For 7 crystals of space group F222 that contain molybdenum, the lattice parameter c and lattice parameter b were obtained from PBE calculations carried out with VASP 6.6.1, and the results are collected in the following table.

```
crystal      c (Å)   b (Å)
TiMoSi4     8.5613  8.2877
Al4WMo      8.9675  8.3426
TiAl4Mo     9.1309  8.3660
NbAl4Mo     9.1271  8.4292
VMoSi2Ge2   8.5857  8.4659
TiMoSi2Ge2  8.6503  8.5269
NbMoSi2Ge2  8.7432  8.6291
```

The lattice parameter b ranges from 8.2877 Å for TiMoSi4 to 8.6291 Å for NbMoSi2Ge2. Within this set, the lattice parameter c does not follow the lattice parameter b in any recognizable way. A mean lattice parameter b of 8.5406 Å is found for the 3 entries that contain germanium, against 8.3564 Å for the rest of the table.